For 18 point defects in crystals that contain potassium, the table gives the maximum gap near the Fermi level and maximum atomic spin moment as calculated with r2SCAN. The calculations were run in VASP 6.6.1.

| crystal | crystal structure | defect | max. gap near the Fermi level (eV) | max. spin moment of an atom (μB) |
|---|---|---|---|---|
| KPd2O3 | R-3m | Sr-doped, cell of 48 atoms | 0.2 | 0.2 |
| KNiPS4 | P4_2/mnm | Ba-doped, cell of 28 atoms | 0.3 | 0.4 |
| K4ZnP2 | R-3m | Zn-on-P antisite, cell of 28 atoms | 0.5 | 0.1 |
| K2TaSbO6 | P4/mmm | 8.33% N | 0.5 | 0.6 |
| KFeSe2 | C2/c | Ni-doped, cell of 32 atoms | 0.6 | 3.4 |
| K2O | antifluorite | Cu interstitial, cell of 49 atoms | 1.3 | 0.3 |
| KAuCl4 | P2_1/c | Au vacancy (site 2 of 2), cell of 23 atoms | 1.3 | 0.4 |
| KTaO3 | cubic perovskite | 4.17% N | 1.6 | 0.5 |
| KH2N | P2_1/m | N interstitial, cell of 33 atoms | 1.8 | 0.3 |
| K2PtCl4 | P4/mmm | Pt vacancy, cell of 27 atoms | 2.1 | 0.4 |
| K6MgO4 | P6_3mc | K-on-Mg antisite, cell of 44 atoms | 2.3 | 0.2 |
| KBi2SbO6 | R3 | K vacancy, cell of 39 atoms | 2.4 | 0.2 |
| KH | rock salt | H vacancy, cell of 31 atoms | 2.5 | 0.0 |
| K2CaC2O6 | R-3m | 25% Sr | 2.5 | 0.2 |
| KNbO3 | R3m | Zr-doped, cell of 35 atoms | 2.6 | 0.1 |
| K6Si2O7 | P2_1/c | K vacancy (site 1 of 3), cell of 29 atoms | 4.3 | 0.1 |
| K2GeF6 | P-3m1 | F interstitial, cell of 28 atoms | 4.5 | 0.6 |
| KMgF3 | cubic perovskite | 12.5% Cu | 5.1 | 0.8 |

In this table, the maximum atomic spin moment and the maximum gap near the Fermi level are not related in any clear way. Of all the crystals here, KMgF3 with 12.5% Cu has the largest maximum gap near the Fermi level (5.1 eV), while Sr-doped KPd2O3 has the smallest (0.2 eV).